**Tabulated effective hole mass and band gap for crystals of space group P3m1 that contain selenium**

In the table that follows, 10 crystals of space group P3m1 that contain selenium are listed together with their effective hole mass and band gap, as calculated with GLLB-SC in GPAW. Relaxation of the crystal structures had been carried out with r2SCAN before the present calculations were made. It should be borne in mind that the mean atomic mass is determined by the chemical formula alone and was not calculated.

| crystal | hole mass (mₑ) | band gap (eV) | mean atomic mass (u) |
|---|---|---|---|
| Mg2Zn2SeS3 | 0.47 | 3.24 | 44.3 |
| Zn2Hg2SeS3 | 0.26 | 0.95 | 88.4 |
| Zn3HgSeS3 | 0.41 | 1.81 | 71.5 |
| MgCd3Te2Se2 | 0.33 | 1.27 | 96.8 |
| MgSnTeSe | 0.18 | 0.77 | 87.4 |
| Zn2CdSe3 | 0.35 | 1.65 | 80.0 |
| Mg3Cd3Te5Se | 0.37 | 1.51 | 93.9 |
| Zn8Se3S5 | 0.46 | 2.60 | 57.5 |
| BeCd2SeS2 | 0.41 | 2.01 | 62.8 |
| HgPbSe2 | 0.63 | 0.98 | 141.4 |

In general, a larger band gap is accompanied by a lower mean atomic mass, although the relation is not strict. An exception is provided by MgCd3Te2Se2 and MgSnTeSe. The band gap is larger for MgCd3Te2Se2, at 1.27 eV compared with 0.77 eV, yet the mean atomic mass of MgCd3Te2Se2 is higher, at 96.8 u compared with 87.4 u. Of all entries, the band gap of Mg2Zn2SeS3 is the largest, with 3.24 eV. The band gap of MgSnTeSe is the smallest, with 0.77 eV.